Calculations with revPBE in SIESTA give the work function and density of states near the Fermi level shown here. The set holds 10 films with (100) faces. The geometry was not relaxed here. That step used PBEsol beforehand.

| crystal | crystal structure | film | work function (eV) | DOS within 0.2 eV of the Fermi level (states/eV per atom) |
|---|---|---|---|---|
| TaWMo(100) | Fmm2 | 4.8 Å | 3.32 | 1.4 |
| WMoSi4(100) | C2/m | 3.9 Å | 4.34 | 1.1 |
| NiCu(100) | C2/m | 16.2 Å | 4.86 | 1.1 |
| LaSn2(100) | Cmmm | 4.5 Å | 2.89 | 0.8 |
| ZrVP(100) | Pnma | 9.8 Å | 4.14 | 0.7 |
| ScTaB2(100) | Pmn2_1 | 9.4 Å | 3.17 | 0.5 |
| Al4CuRh(100) | I422 | 12.0 Å | 3.98 | 0.4 |
| In4CuAg(100) | I422 | 13.5 Å | 3.68 | 0.4 |
| SrSnP(100) | P4/nmm | 4.3 Å | 2.98 | 0.3 |
| In5Bi2P3(100) | I-4m2 | 6.6 Å | 4.19 | 0.2 |

At the top of the range is NiCu(100), with the largest work function: 4.86 eV. At the bottom is LaSn2(100), with 2.89 eV. Compare density of states near the Fermi level with work function. No clear pattern emerges in this table.